Below are 10 crystals that contain oxygen. Their band gaps were computed at the LAK level with VASP 6.6.1. The crystal structures were relaxed beforehand with PBEsol. The calculations do not produce the mean atomic mass. That value is fixed by the composition of each crystal.

| crystal | structure | mean atomic mass (u) | band gap (eV) |
|---|---|---|---|
| Ca2ZrSnO6 | Amm2 | 39 | 4.048 |
| WMoO6 | P4cc | 47 | 1.282 |
| Sr2HfTiO6 | P4/mbm | 50 | 2.629 |
| SnO2 | P4_2/mnm | 50 | 2.064 |
| In2GeSnO6 | R3 | 52 | 1.850 |
| BaZrO3 | cubic perovskite | 55 | 3.869 |
| AuSbTe2O8 | P2 | 58 | 1.052 |
| TaWO4 | Cmmm | 71 | 0.000 |
| PtIrO4 | Cmmm | 75 | 0.000 |
| Cd4Sb2O | I4/mmm | 101 | 0.000 |

The mean atomic mass and the band gap are roughly opposed here. A higher mean atomic mass generally comes with a smaller band gap. BaZrO3 and WMoO6 run against this tendency. Although BaZrO3 has the higher mean atomic mass (55 u, compared with 47 u for WMoO6), its band gap of 3.869 eV is larger than the 1.282 eV of WMoO6. Some crystals here contain tin, namely 3 of them. Their band gap averages 2.654 eV. The rest average 1.262 eV.